**Data brief: band gap, electron affinity and surface energy of films that contain aluminium**

Below are 8 films that contain aluminium with their band gap, electron affinity and surface energy. All values were calculated with LDA using VASP 6.6.1.

| crystal | crystal structure | film | band gap (eV) | electron affinity (eV) | surface energy (J/m²) |
|---|---|---|---|---|---|
| Al2InBSb4(11-20) | R3m | 8.4 Å | 0.54 | 4.35 | 0.480 |
| GaAlAs2(010) | Cm | 4.0 Å | 1.83 | 4.00 | 0.683 |
| AlGa2P3(11-20) | P3m1 | 7.7 Å | 1.13 | 4.52 | 1.014 |
| Al2GaP3(11-20) | P3m1 | 7.7 Å | 1.21 | 4.58 | 1.045 |
| Sc3AlInN5(110) | I4mm | 8.8 Å | 0.92 | 3.18 | 1.170 |
| ScAlN2(11-20) | R3m | 9.7 Å | 2.04 | 2.46 | 1.670 |
| ScAlO3(11-20) | R3c | 7.5 Å | 3.72 | 3.15 | 1.807 |
| AlN(110) | zinc blende | 18.5 Å | 2.78 | 3.12 | 2.634 |

On the whole, the electron affinity falls as the surface energy rises. Al2GaP3(11-20) and Al2InBSb4(11-20) run against this: Al2GaP3(11-20) has the higher surface energy (1.045 J/m² against 0.480 J/m²), yet its electron affinity is larger, 4.58 eV against 4.35 eV. The 3 crystals that contain nitrogen have a mean electron affinity of 2.92 eV, against 4.12 eV for the others. The largest electron affinity belongs to Al2GaP3(11-20) and the smallest electron affinity to ScAlN2(11-20).